### Crystals that contain zinc: formation energy and mean nearest-neighbour distance

Here we collect the formation energy and mean nearest-neighbour distance of 10 crystals that contain zinc. The values come from calculations with PBE+D3, run in VASP. The mean atomic mass comes from the chemical formula, not from the calculations.

| crystal | formation energy (eV/atom) | mean nearest-neighbour distance (Å) | mean atomic mass (u) |
|---|---|---|---|
| MgZn2O3 (P3m1) | -1.88 | 1.987 | 33.84 |
| ZnCdO2 (Cmmm) | -1.22 | 2.043 | 52.45 |
| ZnBe3SeS3 (R3m) | -0.92 | 2.150 | 33.45 |
| Cu2ZnSnS4 (Pmn2_1) | -0.54 | 2.314 | 54.93 |
| Cu2ZnSnS4 (I-4) | -0.54 | 2.319 | 54.93 |
| Zn2SeS (R3m) | -0.78 | 2.362 | 60.45 |
| ZnCd2Hg2S5 (Imm2) | -0.51 | 2.484 | 85.17 |
| Sr2ZnP2 (Ibam) | -0.97 | 2.716 | 60.51 |
| ZnCd2Hg2Te5 (Imm2) | -0.28 | 2.779 | 132.94 |
| Ca4Li2ZnCd (R-3m) | -0.19 | 3.233 | 44.00 |

The lowest formation energy belongs to MgZn2O3 (-1.88 eV/atom). The highest belongs to Ca4Li2ZnCd (-0.19 eV/atom). In most cases, a higher formation energy comes with a larger mean nearest-neighbour distance. Cu2ZnSnS4 (Pmn2_1) and Sr2ZnP2 break the pattern. The formation energy is -0.54 eV/atom for Cu2ZnSnS4 (Pmn2_1) and -0.97 eV/atom for Sr2ZnP2. The mean nearest-neighbour distance is 2.314 Å for Cu2ZnSnS4 (Pmn2_1) and 2.716 Å for Sr2ZnP2, so that of Cu2ZnSnS4 (Pmn2_1) is smaller.